Below you'll find the lattice parameter a and formation energy of 9 crystals of space group R-3m that contain selenium. Everything was calculated in SIESTA at the optB88-vdW level. The mean atomic mass follows directly from the chemical formula, so no calculation was needed for it.

| crystal | a (Å) | mean atomic mass (u) | formation energy (eV/atom) |
|---|---|---|---|
| Ge2SeS | 3.9865 | 64.07 | -0.37 |
| TiSe2 | 3.5891 | 68.60 | -1.21 |
| Cd2SeS | 3.9598 | 83.96 | -0.64 |
| Sn2SeS | 4.2531 | 87.11 | -0.61 |
| Bi2SeO2 | 3.8456 | 105.79 | -0.90 |
| MnBi2Se4 | 4.1217 | 112.68 | -0.42 |
| Sb4Te5Se | 4.3452 | 120.40 | -0.17 |
| Pb2SeS | 4.3283 | 131.36 | -0.73 |
| Bi4Te5Se | 4.4368 | 155.29 | -0.29 |

Bi4Te5Se has the largest lattice parameter a here, 4.4368 Å. At the other end is TiSe2, with 3.5891 Å. Roughly speaking, crystals with a larger lattice parameter a tend to have a higher mean atomic mass too. It doesn't hold for Ge2SeS compared with Bi2SeO2. Its lattice parameter a is larger (3.9865 Å against 3.8456 Å), yet its mean atomic mass, at 64.07 u, is lower than that of Bi2SeO2, at 105.79 u. In the series Ge2SeS 3.9865 Å, Sn2SeS 4.2531 Å, Pb2SeS 4.3283 Å, one element moves down its group, and lattice parameter a increases every time.